Computed values of surface energy and mean nearest-neighbour distance for films that contain titanium

The following table contains surface energy and mean nearest-neighbour distance for 11 films that contain titanium. The values were calculated with SevenNet at the SevenNet-0 level.

| crystal | crystal structure | film | surface energy (J/m²) | mean nearest-neighbour distance (Å) |
|---|---|---|---|---|
| TiReSi(10-10) | P-62m | 13.8 Å | 1.94 | 2.5115 |
| HfTiN2(11-20) | P-6m2 | 7.6 Å | 2.27 | 2.1111 |
| Ti2NbN3(100) | C2/m | 19.4 Å | 0.93 | 2.0966 |
| TiWN2(11-20) | P-3m1 | 8.6 Å | 1.68 | 2.0745 |
| Ti4CO(110) | I4_1md | 7.4 Å | 1.82 | 2.0671 |
| Ti5CN4(010) | Immm | 8.5 Å | 1.44 | 2.0609 |
| Sr2HfTiO6(100) | I4/m | 11.2 Å | 1.01 | 2.0608 |
| TiO(100) | C2/m | 7.9 Å | 1.25 | 2.0256 |
| TiMoC2(11-20) | P-6m2 | 7.1 Å | 1.71 | 2.0023 |
| Ti3Zn2O8(0001) | R-3m | 4.7 Å | 0.34 | 1.9334 |
| TiO2(100) | P4_2/mnm | 9.2 Å | 0.55 | 1.8538 |

The mean nearest-neighbour distance ranges from 1.8538 Å for TiO2(100) to 2.5115 Å for TiReSi(10-10). The mean nearest-neighbour distance is mostly larger where the surface energy is higher. Against this trend, the mean nearest-neighbour distance of TiMoC2(11-20) (2.0023 Å) is smaller than that of Ti2NbN3(100) (2.0966 Å), even though the surface energy of TiMoC2(11-20) (1.71 J/m²) is higher than that of Ti2NbN3(100) (0.93 J/m²).